Crystals of two elements: volume per atom, minimum optical phonon frequency and maximum zone-centre phonon frequency without LO shift

For 8 crystals of two elements, the volume per atom, minimum optical phonon frequency and maximum zone-centre phonon frequency without LO shift were calculated with vdW-DF3-opt2. The calculations were done in Quantum ESPRESSO. The table shows the results.

\begin{tabular}{lrrr}
\hline
crystal & volume per atom (Å³) & min. optical phonon at Γ (cm⁻¹) & max. phonon at Γ, no LO shift (cm⁻¹) \\
\hline
Si5Sn (I-4m2) & 22.461 & 81.76 & 471 \\
BN (Fmm2) & 8.906 & 740.38 & 1351 \\
SiO2 (CdI2 type) & 9.535 & 541.47 & 828 \\
La4O (Pm-3m) & 27.545 & 78.75 & 270 \\
NbAs (I4\_1md) & 17.412 & 147.14 & 266 \\
Ag3Hg (Cu3Au type) & 18.212 & 82.23 & 147 \\
CO (P2\_13) & 20.136 & 35.54 & 2116 \\
InSe (P-6m2) & 29.633 & 18.77 & 219 \\
\hline
\end{tabular}

InSe has a volume per atom of 29.633 Å³. This is the largest volume per atom in the table. BN has the smallest volume per atom, at 8.906 Å³. In most cases, a larger volume per atom goes with a lower minimum optical phonon frequency. One exception can be seen when Si5Sn is compared with CO. Si5Sn has the larger volume per atom, 22.461 Å³ against 20.136 Å³. But its minimum optical phonon frequency is higher, 81.76 cm⁻¹ against 35.54 cm⁻¹.